# Table of formation energy and mean nearest-neighbour distance for crystals that contain zirconium

Listed here are 16 crystals that contain zirconium with their formation energy and mean nearest-neighbour distance. I obtained every value from r2SCAN calculations run in VASP 6.6.1.

| crystal | structure | formation energy (eV/atom) | mean nearest-neighbour distance (Å) |
|---|---|---|---|
| ZrTiW12 | Cmmm | 0.028 | 2.7324 |
| Zr2AlRh4Sb | R-3m | -0.902 | 2.6487 |
| ZrTi6TaSi8 | Pmm2 | -0.476 | 2.6245 |
| Sr6ZrO8 | Fm-3m | -3.203 | 2.3550 |
| Zr5HfN4 | Pm | -1.648 | 2.2823 |
| Zr3TiN4 | Pm-3m | -1.934 | 2.2602 |
| Zr2SbAs3S12 | Pm | -0.557 | 2.2353 |
| Zr2Ti2C3N | R-3m | -1.235 | 2.2263 |
| ZrHfNb4C2N4 | C2/m | -1.280 | 2.2019 |
| ZrMoN2 | P4/nmm | -1.091 | 2.1973 |
| Ba3ZrTi2O9 | Cmmm | -3.510 | 2.1588 |
| ZrTiN | Pmn2_1 | -1.392 | 2.1457 |
| Zr7N4O8 | P-1 | -3.081 | 2.1010 |
| ZrTi2Pb3O9 | Pmm2 | -2.634 | 2.0235 |
| ZrHfTi2O8 | C222 | -3.571 | 1.9846 |
| ZrTi3O8 | C222 | -3.447 | 1.9457 |

I find the largest value of formation energy for ZrTiW12, 0.028 eV/atom, and the smallest for ZrHfTi2O8, -3.571 eV/atom. Crystals with a higher formation energy mostly have a larger mean nearest-neighbour distance as well.

ZrMoN2 and Sr6ZrO8 go against this: ZrMoN2 has the higher formation energy of the two (-1.091 eV/atom against -3.203 eV/atom), yet its mean nearest-neighbour distance is smaller (2.1973 Å against 2.3550 Å). Mean formation energy: -3.241 eV/atom for the 6 crystals that contain oxygen, -1.049 eV/atom for the rest.